The mean nearest-neighbour distance and surface energy of films with (100) faces

The following table gathers the mean nearest-neighbour distance and surface energy of 12 films with (100) faces. All values come from calculations with PET-OMat-S, carried out in UPET.

```
crystal        crystal structure    film  mean nearest-neighbour distance (Å)  surface energy (J/m²)
VCoB2(100)                 I-4m2   5.9 Å                                1.941                  3.512
TaW(100)                    Cmmm   4.8 Å                                2.679                  3.189
TiNi4W(100)                 C2/m   7.8 Å                                2.514                  2.444
PdPtSi2(100)              Pmn2_1   3.5 Å                                2.435                  1.092
YSc2InN4(100)              I-4m2   9.3 Å                                2.231                  0.877
AlGa2P3(100)                Imm2   7.7 Å                                2.355                  0.797
LaPd2Sb2(100)             P4/nmm   9.3 Å                                2.752                  0.676
ThSbTe(100)               P4/nmm   4.4 Å                                3.171                  0.605
AlInAs2(100)              Pmn2_1   4.2 Å                                2.483                  0.459
In3SbAs2(100)              I-4m2   8.8 Å                                2.703                  0.395
Sn(100)                 I4_1/amd   5.9 Å                                2.990                  0.278
CrGeTe2(100)                Pnnm  10.2 Å                                2.787                  0.240
```

The table suggests that the surface energy generally runs against the mean nearest-neighbour distance: crystals whose mean nearest-neighbour distance is larger mostly have a surface energy that is lower. Looking closely, TaW(100) and AlGa2P3(100) do not fit the pattern. The mean nearest-neighbour distance is 2.679 Å for TaW(100) and 2.355 Å for AlGa2P3(100), while the surface energy is 3.189 J/m² for TaW(100) and 0.797 J/m² for AlGa2P3(100), so the surface energy of TaW(100) is higher. The crystals TiNi4W(100) and AlInAs2(100) have nearly the same mean nearest-neighbour distance, 2.514 Å and 2.483 Å, yet their surface energy differs clearly, at 2.444 J/m² for TiNi4W(100) and 0.459 J/m² for AlInAs2(100).